## Transverse speed of sound and elastic constant C44 for a set of crystals of four elements

I run MACE-MPA-0 calculations in MACE for 12 crystals of four elements, and the table shows the resulting transverse speed of sound and elastic constant C44. The column with the mean atomic mass needs no calculation beyond the formula.

```
crystal       structure  transverse speed of sound (km/s)  C44 (GPa)  mean atomic mass (u)
Ba2SnPbO6        P4/mmm                              2.96       59.0                    70
YTaZnRe           F-43m                              1.86       47.6                   130
HfZn2GeO6            R3                              3.43       84.4                    48
BaCaZr2O6         Fm-3m                              4.08       69.4                    46
Sc2Ga3In3O12         R3                              3.35       61.5                    42
MnFeCoPt           P4mm                              2.36      117.0                    91
Sr2TiBiO6        P4/mmm                              3.44       53.0                    53
AlCdCoRu           P4mm                              2.54       89.9                    75
BaSnSO6           F-43m                              3.99       97.2                    43
La2ScGaO6         Fm-3m                              2.60       23.4                    49
CrAlMoC          P6_3mc                              3.92      104.3                    47
TiNbCN             P4mm                              4.83      121.9                    42
```

TiNbCN has the highest transverse speed of sound in the table, 4.83 km/s, and YTaZnRe the lowest, 1.86 km/s. As a rule, though not a strict one, a crystal with a higher transverse speed of sound has a lower mean atomic mass. Compare CrAlMoC with Sc2Ga3In3O12. The transverse speed of sound is 3.92 km/s for CrAlMoC and 3.35 km/s for Sc2Ga3In3O12. The mean atomic mass is 47 u and 42 u. So CrAlMoC has the higher transverse speed of sound and yet the higher mean atomic mass.